### The density of states near the Fermi level, change in volume per atom, substitution energy and distance to the site's neighbours of point defects in crystals that contain tin

The table lists the density of states near the Fermi level, change in volume per atom, substitution energy and distance to the site's neighbours of 7 point defects in crystals that contain tin. All values were calculated with r2SCAN in the unnamed plane-wave code.

```
crystal        crystal structure                      defect  DOS within 0.4 eV of the Fermi level (states/eV per atom)  change in volume (%)  substitution energy (eV)  mean distance to neighbours (Å)
CdCu2SnTe2Se2               Fmm2  Cl-doped, cell of 32 atoms                                                      0.326                  -1.1                      -0.5                            2.681
LaNiAuSn2                   Cmme  As-doped, cell of 30 atoms                                                      0.397                  -1.1                      -0.3                            2.666
La3Co4Sn13                 Pm-3n  Al-doped, cell of 40 atoms                                                      0.378                  -0.6                       0.3                            3.211
GeSn2Te4                     P-1  Al-doped, cell of 35 atoms                                                      0.345                  -0.6                      -0.4                            2.891
Th2Sn3Bi3                   R-3m  Sb-doped, cell of 32 atoms                                                      0.556                   0.2                      -0.2                            3.442
Ge7Sn                       Amm2  Tl-doped, cell of 32 atoms                                                      0.109                   0.3                       1.1                            2.602
SiGeSn2                     P3m1  Sb-doped, cell of 32 atoms                                                      0.179                   2.3                       0.3                            2.838
```

In most cases, a larger change in volume per atom goes with a higher substitution energy. The tendency fails for Sb-doped Th2Sn3Bi3 and Al-doped La3Co4Sn13. Of the two, Sb-doped Th2Sn3Bi3 has the larger change in volume per atom, with 0.2 % against -0.6 %. But the substitution energy of Sb-doped Th2Sn3Bi3 is lower: -0.2 eV against 0.3 eV. The 3 crystals that contain germanium have a mean change in volume per atom of 0.7 %. For the others, the mean is -0.7 %. The defect energies assume exchange of atoms with the pure elements. The defects are neutral.